For 13 crystals of space group P-43m that contain arsenic, lattice parameters a were calculated with LDA using GPAW. The results are given below. Mean atomic mass is listed for reference. It is determined by the formula and not by the calculations.

```
crystal	a (Å)	mean atomic mass (u)
GaB3As4	4.98	50
Si3As4	5.25	55
Ge3As4	5.37	74
Ga3BAs4	5.41	65
Ga3AlAs4	5.63	67
GaAl3As4	5.64	56
Al3InAs4	5.73	62
Ga3InAs4	5.73	78
Ga4SbAs3	5.74	78
AlIn3As4	5.92	84
GaIn3As4	5.92	89
Ga4Sb3As	5.94	90
In4As3P	5.97	89
```

Crystals with a larger lattice parameter a mostly have a higher mean atomic mass as well. Compare GaAl3As4 (lattice parameter a 5.64 Å, mean atomic mass 56 u) with Ge3As4 (lattice parameter a 5.37 Å, mean atomic mass 74 u). Here the crystal with the larger lattice parameter a has the lower mean atomic mass. Of the crystals in the table, 5 contain indium. Their mean lattice parameter a is 5.85 Å, compared with 5.50 Å for the others.